**Table of shear modulus, density, Poisson's ratio and elastic constant C44 for crystals that contain palladium**

This table holds shear modulus, density, Poisson's ratio and elastic constant C44 for 13 crystals that contain palladium. The values come from SevenNet-l3i5 calculations in SevenNet.

<table>
<tr><th>crystal</th><th>structure</th><th>shear modulus (GPa)</th><th>density (g/cm³)</th><th>Poisson's ratio</th><th>C44 (GPa)</th></tr>
<tr><td>PdPtSi</td><td>half-Heusler</td><td>37</td><td>11.6</td><td>0.42</td><td>31.9</td></tr>
<tr><td>FePd3</td><td>Cu3Au type</td><td>70</td><td>10.5</td><td>0.33</td><td>86.4</td></tr>
<tr><td>Fe7Pd6Pt</td><td>P4/mmm</td><td>49</td><td>10.3</td><td>0.36</td><td>68.4</td></tr>
<tr><td>FeCoNi3Pd3</td><td>P-4m2</td><td>57</td><td>9.9</td><td>0.31</td><td>86.2</td></tr>
<tr><td>Ni2Pd</td><td>P-3m1</td><td>64</td><td>9.8</td><td>0.34</td><td>54.0</td></tr>
<tr><td>Ni2Pd</td><td>CdI2 type</td><td>64</td><td>9.8</td><td>0.34</td><td>54.0</td></tr>
<tr><td>ThPdSn</td><td>half-Heusler</td><td>26</td><td>9.6</td><td>0.37</td><td>21.4</td></tr>
<tr><td>Pd3Bi2O2</td><td>R-3m</td><td>22</td><td>9.6</td><td>0.38</td><td>28.9</td></tr>
<tr><td>ScPd3</td><td>Cu3Au type</td><td>50</td><td>9.3</td><td>0.34</td><td>62.2</td></tr>
<tr><td>Ni3Pd3Si2Ge</td><td>P-6</td><td>43</td><td>8.8</td><td>0.39</td><td>58.0</td></tr>
<tr><td>AlGaFePd</td><td>P4mm</td><td>56</td><td>8.1</td><td>0.37</td><td>73.9</td></tr>
<tr><td>La3Pd2</td><td>R-3</td><td>4</td><td>7.4</td><td>0.46</td><td>4.5</td></tr>
<tr><td>LiPd</td><td>CsCl type</td><td>20</td><td>7.0</td><td>0.35</td><td>47.1</td></tr>
</table>

Where the elastic constant C44 is higher, the shear modulus is mostly higher as well. One exception: Fe7Pd6Pt has a higher elastic constant C44 than Ni2Pd (P-3m1) (68.4 GPa against 54.0 GPa), while its shear modulus is lower (49 GPa against 64 GPa).